# Crystals of space group P4/mmm compared by net spin moments per atom

Using VASP 6.6.1 with r2SCAN, we calculated the net spin moments per atom of 8 crystals of space group P4/mmm. Here are the numbers. All calculations start from structures relaxed with PBE. Unlike the other columns, the mean atomic mass is simply worked out from the formula.

```json
[
  {"crystal": "Ca2TiMnO6", "net moment per atom (μB)": 0.302, "mean atomic mass (u)": 28},
  {"crystal": "Ba2VNiO6", "net moment per atom (μB)": 0.163, "mean atomic mass (u)": 48},
  {"crystal": "Ba2MnNiO6", "net moment per atom (μB)": 0.477, "mean atomic mass (u)": 48},
  {"crystal": "Ni3Pd", "net moment per atom (μB)": 0.649, "mean atomic mass (u)": 71},
  {"crystal": "Ba3NiP2O", "net moment per atom (μB)": 0.273, "mean atomic mass (u)": 78},
  {"crystal": "Mn2PdPt", "net moment per atom (μB)": 2.288, "mean atomic mass (u)": 103},
  {"crystal": "FeNi7Pt6", "net moment per atom (μB)": 0.780, "mean atomic mass (u)": 117},
  {"crystal": "MnFePt6", "net moment per atom (μB)": 1.199, "mean atomic mass (u)": 160}
]
```

Broadly speaking, the crystals whose net spin moment per atom is larger are also the ones whose mean atomic mass is higher. One exception is Ba2MnNiO6 compared with Ba3NiP2O: Ba2MnNiO6 has the larger net spin moment per atom of the two (0.477 μB against 0.273 μB), yet its mean atomic mass is lower (48 u against 78 u). Among the 3 crystals that contain platinum, the mean net spin moment per atom comes to 1.422 μB. The other crystals reach a mean of 0.373 μB. For the net spin moment per atom, the range runs from 0.163 μB for Ba2VNiO6 up to 2.288 μB for Mn2PdPt.